### Net spin moments per atom in a set of crystals of space group P-3m1

This entry holds the net spin moments per atom of 6 crystals of space group P-3m1, as calculated with LDA in VASP 6.6.1. Before these calculations, all structures were relaxed with rVV10. The mean atomic mass is fixed by the formula and is not an output of the calculations.

```
crystal    mean atomic mass (u)  net moment per atom (μB)
V3Se2S4                   48.78                     0.126
Co2CCl2                   40.16                     0.267
V2Ge2Te5                  98.35                     0.453
V2Pb2Te5                 128.25                     0.461
Cr2Pb2Te5                128.49                     0.696
Mn2Pb2Te5                129.14                     0.904
```

In most pairs of crystals, the one with the larger net spin moment per atom also has the higher mean atomic mass. The tendency does not hold for Co2CCl2 and V3Se2S4. Although Co2CCl2 has the larger net spin moment per atom, 0.267 μB compared with 0.126 μB, its mean atomic mass of 40.16 u is lower than the 48.78 u of V3Se2S4. Taking the 3 crystals that contain lead separately, their mean net spin moment per atom comes to 0.687 μB, while the others average 0.282 μB.